The minimum direct gaps below were calculated for 10 crystals that contain strontium with HSEsol, using VASP. Before these calculations, each structure was relaxed with PBE. Mean atomic masses are fixed by the formulas and need no calculation.

```
crystal     structure  mean atomic mass (u)  minimum direct gap (eV)
Sr3HfTi2O9     P4/mmm                    45                    3.509
Sr2VBiO6         I4/m                    53                    1.768
SrSnS3            R3m                    61                    0.746
Sr3Ti2SnO9      P-3m1                    41                    4.099
Sr2TiSnO6        Amm2                    44                    4.626
SrHgPCl          Pmm2                    89                    1.409
SrTiO3           P4mm                    37                    3.809
SrTiO3           Amm2                    37                    3.959
BaSrH4         P4/mmm                    38                    1.706
Sr3SnO          Pm-3m                    80                    0.174
```

- The minimum direct gap is mostly smaller where the mean atomic mass is higher.
- Compare Sr2TiSnO6 with SrTiO3 (P4mm). With 44 u, Sr2TiSnO6 has the higher mean atomic mass (against 37 u), yet its minimum direct gap of 4.626 eV is larger than the 3.809 eV of SrTiO3 (P4mm).
- The 5 entries that contain titanium average 4.000 eV in minimum direct gap, against 1.161 eV for all other entries.
- Minimum direct gap ranges from 0.174 eV for Sr3SnO to 4.626 eV for Sr2TiSnO6.